This table collects the volume per atom and density of 16 crystals of three elements. Each value was calculated in the unnamed plane-wave code with r2SCAN+SOC.

| crystal | structure | volume per atom (Å³) | density (g/cm³) |
|---|---|---|---|
| TaNb2W5 | I4/mmm | 16.57 | 16.1 |
| InAu2Bi | P-6m2 | 24.03 | 12.4 |
| TaNbN2 | Pmm2 | 10.81 | 11.6 |
| ZrTaCu2 | P-6m2 | 16.16 | 10.3 |
| HfNb5N6 | P-6m2 | 10.80 | 9.3 |
| Pd4SiGe | P4/mmm | 15.89 | 9.2 |
| CaRu4Sn6 | I-42m | 21.22 | 8.2 |
| ZrTiN2 | P-6m2 | 10.79 | 6.4 |
| Ga4PN3 | Pm-3m | 11.42 | 6.4 |
| In2SbN | R3m | 24.11 | 6.3 |
| ZnSnSb2 | P-4m2 | 31.55 | 5.6 |
| ZrTi2C3 | Immm | 11.17 | 5.5 |
| Zr4Si7Ge | Cm | 16.95 | 5.2 |
| Zr2AlSi2 | Immm | 17.17 | 5.1 |
| Al5InAs6 | C222 | 23.70 | 4.1 |
| MgTiO3 | R-3 | 10.23 | 3.9 |

With 16.1 g/cm³, the density of TaNb2W5 is the highest in the table. That of MgTiO3, 3.9 g/cm³, is the lowest. Knowing the density of a crystal in this table gives no clear indication of its volume per atom. The mean atomic mass in u, divided by the volume per atom in Å³ and multiplied by 1.6605, gives the density in g/cm³. ZrTiN2 and In2SbN differ little in density (6.4 g/cm³ and 6.3 g/cm³) but markedly in volume per atom (10.79 Å³ and 24.11 Å³). The 3 crystals that contain tantalum have a mean density of 12.7 g/cm³, while the others average 6.7 g/cm³.